### Table of density and mean nearest-neighbour distance, crystals that contain phosphorus

This table covers 9 crystals that contain phosphorus. The columns give density and mean nearest-neighbour distance, calculated with PET-MAD-S 1.6 in UPET.

```
crystal            density (g/cm³)  mean nearest-neighbour distance (Å)
Al3In3PN5 (P3m1)              5.08                                2.000
PdP2 (Pa-3)                   5.90                                2.254
CrP2 (C2/m)                   4.99                                2.303
Al2AsP (Ima2)                 3.06                                2.398
Al3SbP2 (P3m1)                3.15                                2.419
Al3In3As5P (Cm)               4.58                                2.494
GaIn4Sb3P2 (Imm2)             5.37                                2.575
Al4Sb3P (P-4m2)               3.87                                2.579
InP (NiAs type)               5.73                                2.765
```

In this table, the density does not follow the mean nearest-neighbour distance in any clear way. Compare GaIn4Sb3P2 and Al4Sb3P. The mean nearest-neighbour distance is 2.575 Å and 2.579 Å, nearly equal. The density is 5.37 g/cm³ and 3.87 g/cm³, clearly different. For the 5 crystals that contain aluminium, the density averages 3.95 g/cm³. For the remaining crystals it averages 5.50 g/cm³. The density is highest for PdP2 (5.90 g/cm³) and lowest for Al2AsP (3.06 g/cm³).